The table that follows gives calculated values of band gap and maximum atomic spin moment for 11 sheets that contain bromine. All calculations were run in VASP with HSE06. The structures used here are those obtained from a preceding relaxation with PBEsol.

```
crystal     band gap (eV)  max. spin moment of an atom (μB)
CrFeBr6             2.458                             3.986
LaNdBr4             0.000                             3.641
VCrBr5Cl            2.612                             3.071
CrAlBr6             3.325                             3.066
VCrBr3Cl3           2.685                             3.039
CrNiBr6             0.000                             3.039
CdFePBr             0.000                             3.026
Cr3CoS4Br4          1.039                             3.006
CrGaS2Br2           1.754                             2.996
CdNi2Br6            3.515                             1.578
TiPbPBr             0.000                             0.963
```

Across these crystals, maximum atomic spin moment and band gap appear to vary independently of one another. The largest maximum atomic spin moment in the table, 3.986 μB, belongs to CrFeBr6, whereas TiPbPBr has the smallest, 0.963 μB.